Calculated volumes per atom for crystals that contain tungsten

CP2K 2026.2 calculations at the PBE level gave the volumes per atom of the 14 crystals that contain tungsten listed here. Mean atomic masses are taken from the formula and were not calculated.

```
crystal,structure,volume per atom (Å³),mean atomic mass (u)
TaW7,P-4m2,16.5,183.48
NbW3,R-3m,16.9,161.11
NiW3,Cu3Au type,14.8,152.55
Nb2W4Mo,Fmm2,16.6,145.30
Ta5WN3,Cm,13.2,125.62
TaCrWC,P-3m1,13.1,107.20
TaWN2,Pmc2_1,10.5,98.20
WSiGe,Amm2,14.6,94.85
Zr2HfW3N6,P3,11.7,83.04
RbWP2F,P4/mmm,20.6,70.05
WMoPb2O8,I-4,15.6,68.52
TiAlWC,R3m,13.7,67.67
NbWSi4,P2_1/m,14.2,64.85
TiWO5,I4mm,17.5,44.53
```

The volume per atom ranges from 10.5 Å³ for TaWN2 to 20.6 Å³ for RbWP2F. Knowing the mean atomic mass of a crystal in this table says little about its volume per atom. The 3 crystals that contain nitrogen have a mean volume per atom of 11.8 Å³, the others one of 15.8 Å³.